### Crystals of three elements: Young's modulus, density and minimum optical phonon frequency

Calculations with PET-OMAD-S in UPET were carried out for 7 crystals of three elements. The table gives the resulting Young's modulus, density and minimum optical phonon frequency.

| crystal | Young's modulus (GPa) | density (g/cm³) | min. optical phonon at Γ (cm⁻¹) |
|---|---|---|---|
| LiAgS2 (Pnnm) | 43.0 | 4.2 | 50 |
| AlIn5As6 (Cm) | 67.7 | 5.3 | 41 |
| CdSe2C2 (Pc) | 75.5 | 5.8 | 80 |
| Ge3Te2S (P-3m1) | 76.9 | 6.0 | -92 |
| MgZnCu2 (Heusler) | 83.1 | 6.7 | 114 |
| LiCu2Si (Heusler) | 129.8 | 5.9 | 131 |
| LaRu2As2 (I4/mmm) | 151.6 | 8.9 | 89 |

The highest density in the table belongs to LaRu2As2, at 8.9 g/cm³. The lowest belongs to LiAgS2, at 4.2 g/cm³. There is a general tendency for the density to be higher in crystals whose Young's modulus is higher. Comparing LiCu2Si with Ge3Te2S gives a counterexample. The Young's modulus is higher for LiCu2Si (129.8 GPa against 76.9 GPa), while the density is lower (5.9 g/cm³ against 6.0 g/cm³).

Where a phonon frequency appears with a minus sign in the table, it represents an imaginary mode. The structure in question is therefore not stable in this arrangement.